The table lists ionisation energy, surface energy, electron affinity and minimum direct gap for 10 films that contain calcium. I calculated all values with PBE in the unnamed code.

```
crystal           crystal structure    film  ionisation energy (eV)  surface energy (J/m²)  electron affinity (eV)  minimum direct gap (eV)
CaSb2O6(11-20)                P-31m  10.6 Å                     7.2                    1.2                    5.35                      1.8
SrCaTi2O6(100)                I-42m   8.2 Å                     6.1                    0.9                    3.64                      2.4
CaH2(100)                      Pnma  11.8 Å                     5.4                    0.5                    2.22                      3.4
Ca2PbO4(010)                   Pbam   5.0 Å                     5.1                    1.0                    3.29                      1.8
CaTiTeO2(11-20)                P3m1   7.3 Å                     4.1                    0.2                    3.30                      1.0
CaZn2Sb2(10-11)               P-3m1  10.4 Å                     4.0                    0.3                    3.61                      0.7
CaO(110)                  rock salt  13.7 Å                     3.7                    1.5                    1.43                      2.2
CaMgGe(110)            half-Heusler  19.2 Å                     3.7                    0.7                    3.02                      0.6
Ca4LiGaAs4(010)                  Cm   6.4 Å                     3.6                    0.8                    3.20                      0.4
BaCaGa4P4(11-20)              P-3m1   3.9 Å                     3.3                    0.5                    2.61                      0.8
```

CaH2(100) has the largest minimum direct gap in the table, 3.4 eV. Ca4LiGaAs4(010) has the smallest, 0.4 eV. Crystals with a larger minimum direct gap mostly have a higher ionisation energy too. Compare CaO(110) and CaTiTeO2(11-20). The minimum direct gap of CaO(110) is larger (2.2 eV against 1.0 eV), but its ionisation energy, 3.7 eV, is lower than that of CaTiTeO2(11-20), 4.1 eV.